## Table of maximum zone-centre phonon frequency without LO shift and minimum optical phonon frequency for crystals of space group C2/m

Listed are 11 crystals of space group C2/m with their maximum zone-centre phonon frequency without LO shift and minimum optical phonon frequency, all computed at the EAM level in LAMMPS 22 Jul 2025.

```
crystal  max. phonon at Γ, no LO shift (cm⁻¹)  min. optical phonon at Γ (cm⁻¹)
Fe2Ni5                                  439.1                              158
Fe4Ni                                   370.1                              128
Ti2W5                                   324.6                              110
Ni7Pd                                   308.1                              117
CoNi4                                   303.4                              157
AlCu5                                   302.4                               94
TiMo6                                   299.5                              108
W3Mo5                                   274.1                              114
Fe3Pd                                   255.1                               80
FePd3                                   233.0                               96
CoPd5                                   228.4                               90
```

Where the minimum optical phonon frequency is higher, the maximum zone-centre phonon frequency without LO shift is mostly higher as well. The tendency fails for CoNi4 compared with Ti2W5: minimum optical phonon frequency 157 cm⁻¹ against 110 cm⁻¹, yet maximum zone-centre phonon frequency without LO shift 303.4 cm⁻¹ against 324.6 cm⁻¹, so its maximum zone-centre phonon frequency without LO shift is lower despite its higher minimum optical phonon frequency.

For Fe2Ni5 the minimum optical phonon frequency is 158 cm⁻¹ and the maximum zone-centre phonon frequency without LO shift is 439.1 cm⁻¹. For CoNi4 they are 157 cm⁻¹ and 303.4 cm⁻¹, so only the maximum zone-centre phonon frequency without LO shift differs clearly. The 4 crystals that contain nickel have a mean maximum zone-centre phonon frequency without LO shift of 355.2 cm⁻¹, the others one of 273.9 cm⁻¹. Of these crystals, Fe2Ni5 has the highest maximum zone-centre phonon frequency without LO shift, at 439.1 cm⁻¹, and CoPd5 the lowest maximum zone-centre phonon frequency without LO shift, at 228.4 cm⁻¹.